# Crystals that contain yttrium: formation energy and maximum zone-centre phonon frequency without LO shift

Using MACE at the MACE-MPA-0 level, the formation energy and maximum zone-centre phonon frequency without LO shift were obtained for 16 crystals that contain yttrium. They are listed below.

```
crystal            formation energy (eV/atom)  max. phonon at Γ, no LO shift (cm⁻¹)
Lu2YSc3O9 (P3m1)                        -3.63                                 583.6
Y2TiO5 (Cmcm)                           -3.50                                 720.6
CsYHf2O6 (P4/mmm)                       -3.25                                 796.7
Y2TaNbO8 (Pnc2)                         -3.18                                 805.0
KYTiO4 (P4/nmm)                         -3.12                                 847.3
YAl2BiO6 (R32)                          -2.82                                 720.7
YSc2N3 (Immm)                           -1.84                                 540.7
YSc3Al3N7 (I4mm)                        -1.47                                 785.7
Y2ScAlN4 (P4mm)                         -1.46                                 735.2
YScGaN3 (Pm)                            -1.15                                 587.6
Y2Pt2BiSb (R3m)                         -1.13                                 162.6
YSc2Ga3N6 (Pm)                          -0.91                                 587.0
Y2Mg3As4 (P-43m)                        -0.70                                 267.7
YAlIn2N4 (I4/mmm)                       -0.51                                 509.4
YCoCu (Imma)                            -0.15                                 230.3
YZr2Hf (P3m1)                            0.06                                 123.0
```

The formation energy ranges from -3.63 eV/atom for Lu2YSc3O9 to 0.06 eV/atom for YZr2Hf. There is a general tendency for the maximum zone-centre phonon frequency without LO shift to decrease as the formation energy increases. The tendency does not hold for YSc3Al3N7 and Lu2YSc3O9. Although YSc3Al3N7 has the higher formation energy of the two (-1.47 eV/atom, -3.63 eV/atom), its maximum zone-centre phonon frequency without LO shift of 785.7 cm⁻¹ is higher than the 583.6 cm⁻¹ of Lu2YSc3O9. Crystals that contain oxygen (6 of them) have an average formation energy of -3.25 eV/atom, and the others one of -0.93 eV/atom.